Films that contain lithium: calculated minimum direct gap, electron affinity and ionisation energy

The values below are minimum direct gap, electron affinity and ionisation energy of 14 films that contain lithium, computed with LDA as implemented in SIESTA. Before these calculations, all structures had been relaxed with PBEsol.

```
crystal	crystal structure	film	minimum direct gap (eV)	electron affinity (eV)	ionisation energy (eV)
Li2ZrF6(10-10)	P-31m	17.2 Å	6.661	2.3	8.9
NaLiSb2Se4(010)	Cm	14.3 Å	0.348	4.6	5.0
LiTaO3(11-20)	R3c	7.7 Å	2.958	4.3	7.3
Li2ScBiS4(010)	C2/m	5.7 Å	0.602	4.3	4.9
LiGaGe(11-20)	P6_3mc	4.2 Å	0.221	3.5	3.7
Li3SbO4(100)	I4/mmm	10.4 Å	1.702	4.5	6.1
NaLi5P2(11-20)	P3m1	4.3 Å	0.847	1.9	2.7
LiNbO3(11-20)	R3c	5.1 Å	3.461	3.1	6.5
LiNbS3(11-20)	R-3	12.3 Å	0.987	5.4	6.4
LiGaS2(100)	Pmn2_1	17.1 Å	2.154	4.0	6.0
Li4TaAlO6(010)	Amm2	5.2 Å	3.141	2.4	5.5
Li4CuAuSb2(11-20)	R3m	11.3 Å	0.289	3.4	3.7
NaLi2H3(10-10)	P-3m1	7.9 Å	2.841	1.2	3.5
NaLiS2(010)	C2/m	4.6 Å	2.002	3.5	5.2
```

Where the minimum direct gap is larger, the ionisation energy is usually higher too. The tendency does not hold for NaLi2H3(10-10) and NaLiSb2Se4(010). With 2.841 eV against 0.348 eV, NaLi2H3(10-10) leads in minimum direct gap, while its ionisation energy of 3.5 eV is lower than the 5.0 eV of NaLiSb2Se4(010). Another counterexample is found in Li4TaAlO6(010) and LiNbS3(11-20). With 3.141 eV, Li4TaAlO6(010) has a larger minimum direct gap than LiNbS3(11-20) with 0.987 eV, while its ionisation energy (5.5 eV) is lower than that of LiNbS3(11-20) (6.4 eV). The largest minimum direct gap in the table belongs to Li2ZrF6(10-10) (6.661 eV), the smallest to LiGaGe(11-20) (0.221 eV).